For 9 films that contain gold, I calculated the density of states near the Fermi level and work function with r2SCAN in VASP. The results are in the table below. All structures had first been relaxed with PBEsol, and the calculations were made on those.

| crystal | crystal structure | film | DOS within 0.2 eV of the Fermi level (states/eV per atom) | work function (eV) |
|---|---|---|---|---|
| ScAuGe(10-10) | P6_3mc | 7.5 Å | 0.580 | 4.803 |
| AuO2(001) | I4_1/amd | 4.7 Å | 1.428 | 6.833 |
| Au5Pt2(311) | – | 9 Å, Pt at the surface | 0.498 | 5.401 |
| InNi2AuPd2Sb2(100) | – | 7 Å, Au at the surface | 0.594 | 4.614 |
| InAuPdSn(11-20) | P3m1 | 8.4 Å | 0.485 | 4.396 |
| Y3Au2(100) | P4/mbm | 4.0 Å | 1.019 | 3.199 |
| ScAu2(100) | I4/mmm | 5.3 Å | 0.688 | 3.953 |
| InAu3(100) | Pmmn | 9.4 Å | 0.386 | 4.859 |
| InAu2Sb(100) | Pmmn | 4.3 Å | 0.645 | 4.418 |

I see no clear relation between the work function and the density of states near the Fermi level in this table. The largest work function belongs to AuO2(001) (6.833 eV), and the smallest work function to Y3Au2(100) (3.199 eV).